## Summary of elastic constant C11 and formation energy across crystals that contain vanadium

For 16 crystals that contain vanadium, the table lists elastic constant C11 and formation energy. These are calculated values, obtained with MACE-MPA-0 in MACE 0.3.16.

| crystal | C11 (GPa) | formation energy (eV/atom) |
|---|---|---|
| VMn3 (Cu3Au type) | 96.7 | -0.03 |
| VCrAs2 (P-3m1) | 103.9 | -0.29 |
| TiVSi (half-Heusler) | 127.6 | 0.34 |
| TiV (I4_1/amd) | 135.2 | 0.11 |
| VNiSi4 (R-3m) | 176.9 | -0.24 |
| CaMgV2P4 (P4/mmm) | 178.8 | -0.34 |
| VCo2Pt2Ge (P-6m2) | 233.8 | -0.16 |
| V6Mo (R-3) | 239.2 | -0.04 |
| HfVSiC (R3m) | 245.3 | -0.50 |
| TiTaVC (R3m) | 313.9 | -0.29 |
| V6RuGe (Pm-3) | 317.1 | -0.31 |
| ZrVN2 (R-3m) | 343.8 | -1.30 |
| NbVN (P3m1) | 352.7 | -0.84 |
| VMn2Si (Heusler) | 361.3 | -0.55 |
| Ti4VCN4 (R3m) | 441.7 | -1.49 |
| VMo2N3 (P-6m2) | 573.4 | -0.59 |

If you compare two crystals, the one with the higher elastic constant C11 usually has the lower formation energy. V6Mo goes against this: its elastic constant C11 is higher than that of VCrAs2 (239.2 GPa against 103.9 GPa), yet its formation energy is higher (-0.04 eV/atom against -0.29 eV/atom).

The 4 crystals that contain nitrogen have a mean elastic constant C11 of 427.9 GPa, compared with 210.8 GPa for the rest. The elastic constant C11 ranges from 96.7 GPa for VMn3 up to 573.4 GPa for VMo2N3.

It is worth keeping in mind that some of these crystals exist only on paper, and calculations of this sort don't reveal which can be made.